Calculations with WC in SIESTA 5.4.2 gave the density and volume per atom of 17 crystals that contain selenium, which are collected in the table below. The mean atomic mass was determined from the chemical formula and not from the calculations.

| crystal | density (g/cm³) | volume per atom (Å³) | mean atomic mass (u) |
|---|---|---|---|
| Li8SeS3 (Pm-3m) | 2.0 | 16.178 | 19 |
| Sc2SeS2 (I-4m2) | 3.3 | 23.693 | 47 |
| Cu2Se (Pn-3m) | 4.9 | 23.515 | 69 |
| SnSe2 (Fdd2) | 5.0 | 30.816 | 92 |
| BaMoSe4 (I4_1/a) | 5.0 | 30.523 | 92 |
| Zn5Se4S (I-4m2) | 5.0 | 22.341 | 67 |
| WSe3 (P6/mmm) | 5.4 | 32.081 | 105 |
| Sn5Se2S3 (R-3m) | 5.6 | 25.354 | 85 |
| Zn2SeS (R-3m) | 5.8 | 17.356 | 60 |
| Cd3Hg2SeS4 (R3m) | 6.0 | 26.167 | 95 |
| GeBiSbSe4 (I-4m2) | 6.4 | 26.863 | 103 |
| InAgSeS (R3m) | 6.7 | 20.811 | 83 |
| GeBi2Te2Se2 (Imm2) | 7.0 | 30.758 | 129 |
| GaTlTeSe (Ima2) | 7.1 | 28.039 | 120 |
| Hg3Te2Se (I-4m2) | 7.7 | 33.606 | 156 |
| Ni6SbSe2 (I4mm) | 8.3 | 13.992 | 70 |
| Ta2W2Te6SeS (Pm) | 9.2 | 24.122 | 134 |

- The table showed a tendency for the density to be higher in crystals where the mean atomic mass was higher.
- This tendency did not hold for WSe3 and Ni6SbSe2. Although WSe3 had the higher mean atomic mass (105 u against 70 u), its density of 5.4 g/cm³ was lower than the 8.3 g/cm³ of Ni6SbSe2.
- The lower density of WSe3 compared with Ni6SbSe2 came from packing, not mass. Its atoms took up more room (32.081 Å³ against 13.992 Å³), while their mean mass was in fact the higher.
- The highest density in the table was that of Ta2W2Te6SeS (9.2 g/cm³), and the lowest was that of Li8SeS3 (2.0 g/cm³).
- For the 4 crystals in the table that contain tellurium, the density averaged 7.8 g/cm³. The remaining crystals averaged 5.3 g/cm³.
- The crystals Cu2Se and Ni6SbSe2 had nearly the same mean atomic mass (69 u and 70 u) but clearly different values of density (4.9 g/cm³ and 8.3 g/cm³).